# Results for crystals that contain aluminium: Fermi velocities

We start with 12 crystals that contain aluminium. Their Fermi velocities were calculated with PBEsol in PySCF, and the table shows the results. Keep in mind that a different method, PBE, was used to relax the crystal structures before these calculations were done. Unlike the other columns, the mean atomic mass needs no calculation of this kind, since it is fixed by the formula.

\begin{tabular}{lrrr}
\hline
crystal & structure & mean atomic mass (u) & mean Fermi velocity (×10⁵ m/s) \\
\hline
AlCuO2 & P3m1 & 30.6 & 1.15 \\
AlCuO2 & P4mm & 30.6 & 1.73 \\
ZnCrAlFe & P4mm & 50.1 & 2.63 \\
TaAlCoRu & P4mm & 92.0 & 2.90 \\
Al2CoNi & Heusler & 42.9 & 4.21 \\
Al2CoRu & Heusler & 53.5 & 4.55 \\
TaAlRu2 & P4/mmm & 102.5 & 4.58 \\
Al2CoCu & Heusler & 44.1 & 5.39 \\
AlRu & CsCl type & 64.0 & 5.58 \\
Al2CoPt & Heusler & 77.0 & 6.90 \\
Al2PtIr & P4/mmm & 110.3 & 8.64 \\
Al2Ir & P4/mmm & 82.1 & 8.83 \\
\hline
\end{tabular}

Crystals with a higher Fermi velocity tend to have a higher mean atomic mass as well, although the trend is not strict. One exception is worth pointing out: Al2CoCu has a higher Fermi velocity than TaAlCoRu (5.39 ×10⁵ m/s against 2.90 ×10⁵ m/s), but its mean atomic mass is lower, 44.1 u compared with 92.0 u.

Of all the crystals in the table, Al2Ir has the highest Fermi velocity, at 8.83 ×10⁵ m/s, and AlCuO2 (P3m1) the lowest Fermi velocity, at 1.15 ×10⁵ m/s. The Fermi velocity of Al2CoRu, 4.55 ×10⁵ m/s, is close to the 4.58 ×10⁵ m/s of TaAlRu2, but the two crystals are clearly apart in mean atomic mass, with 53.5 u and 102.5 u. The mean Fermi velocity is 2.76 ×10⁵ m/s for the 3 crystals that contain copper and 5.42 ×10⁵ m/s for all other crystals in the table.